### Computed mean nearest-neighbour distance and formation energy of crystals of four elements

What you see in the table are the mean nearest-neighbour distance and formation energy of 9 crystals of four elements, calculated with PBEsol using VASP. The mean atomic mass is not a calculated result. It follows directly from the formula.

| crystal | structure | mean nearest-neighbour distance (Å) | mean atomic mass (u) | formation energy (eV/atom) |
|---|---|---|---|---|
| KEuPt2As2 | P-3m1 | 2.73 | 122 | −0.749 |
| MgSnBiP | I2_12_12_1 | 2.63 | 96 | −0.097 |
| Ga4As2BrCl | Pm | 2.45 | 68 | −0.269 |
| Mn4FeCuO8 | F-43m | 1.93 | 33 | −1.516 |
| Mg2HfTiO6 | P4mm | 1.92 | 37 | −2.899 |
| CoCuAgSn | F-43m | 2.67 | 87 | 0.172 |
| AlW2Mo2S8 | Imm2 | 2.31 | 65 | −0.867 |
| In2Ni3Cu3Sb2 | Pmm2 | 2.49 | 84 | −0.045 |
| Al2InCuO4 | P-6m2 | 1.94 | 37 | −2.203 |

Of all the crystals here, KEuPt2As2 has the largest mean nearest-neighbour distance, at 2.73 Å, and Mg2HfTiO6 has the smallest, at 1.92 Å. As a rough pattern, crystals with a larger mean nearest-neighbour distance also tend to have a higher mean atomic mass, though not every pair follows it. Mn4FeCuO8 and Mg2HfTiO6 go against the trend. Mn4FeCuO8 has the larger mean nearest-neighbour distance of the two (1.93 Å versus 1.92 Å), but its mean atomic mass of 33 u is lower than the 37 u we get for Mg2HfTiO6.

It is worth remembering that some of these crystals exist only on paper, and calculations of this kind do not show which of them can be made.